# Computed static permittivity and maximum zone-centre phonon frequency without LO shift for crystals of space group P2_13

Here we compare 7 crystals of space group P2_13 by their static permittivity and maximum zone-centre phonon frequency without LO shift. Every value comes from a PBEsol calculation in VASP.

| crystal | static relative permittivity | max. phonon at Γ, no LO shift (cm⁻¹) |
|---|---|---|
| HfSO | 15.9 | 605.88 |
| NaIO3 | 8.5 | 773.11 |
| NaBrO3 | 6.4 | 798.97 |
| NaClO3 | 5.5 | 943.17 |
| ZrSO | 17.5 | 584.18 |
| SiO2 | 4.0 | 1220.09 |
| NaO3F | 6.5 | 1093.69 |

The highest maximum zone-centre phonon frequency without LO shift belongs to SiO2 (1220.09 cm⁻¹) and the lowest to ZrSO (584.18 cm⁻¹). The table shows an opposing tendency: a higher static permittivity usually goes with a lower maximum zone-centre phonon frequency without LO shift.

The trend does not hold for NaO3F and NaBrO3. The static permittivity of NaO3F (6.5) exceeds that of NaBrO3 (6.4), while the maximum zone-centre phonon frequency without LO shift of NaO3F (1093.69 cm⁻¹) is higher than the 798.97 cm⁻¹ of NaBrO3. Similar static permittivities do not guarantee similar maximum zone-centre phonon frequencies without LO shift. NaBrO3 has 6.4 and 798.97 cm⁻¹, while NaO3F has 6.5 and 1093.69 cm⁻¹.